Point defects in crystals that contain oxygen: gap between filled and empty levels and maximum atomic spin moment

This table gives calculated gap between filled and empty levels and maximum atomic spin moment of 9 point defects in crystals that contain oxygen. The calculations were done with revTPSS in VASP 6.6.1. The geometries come from a prior relaxation with r2SCAN.

| crystal | crystal structure | defect | gap between filled and empty levels (eV) | max. spin moment of an atom (μB) |
|---|---|---|---|---|
| MnH4Cl2O2 | C2/m | Br-doped, cell of 36 atoms | 2.16 | 4.46 |
| MgNiO2 | R-3m | H interstitial, cell of 29 atoms | 0.64 | 1.58 |
| HfSnO4 | Pmma | 12.5% N | 0.50 | 0.57 |
| WO3 | P6/mmm | 16.7% Pt | 0.00 | 0.54 |
| ScAl3O6 | R3 | 16.7% N | 0.76 | 0.52 |
| Mg4SiSnO8 | F-43m | Mg vacancy, cell of 27 atoms | 0.00 | 0.41 |
| TiZnO3 | R-3 | In-doped, cell of 40 atoms | 0.04 | 0.31 |
| Mg2SiSnO6 | R3 | Sb-doped, cell of 40 atoms | 0.00 | 0.22 |
| KAlSiO4 | P31c | In-doped, cell of 42 atoms | 0.00 | 0.13 |

Crystals that contain silicon, 3 in number, average 0.00 eV in gap between filled and empty levels, compared with 0.68 eV for the rest. Crystals with larger gaps between filled and empty levels mostly have larger maximum atomic spin moments as well. The trend does not always hold. In-doped TiZnO3 has a larger gap between filled and empty levels than WO3 with 16.7% Pt (0.04 eV against 0.00 eV), yet its maximum atomic spin moment is smaller: 0.31 μB compared with 0.54 μB.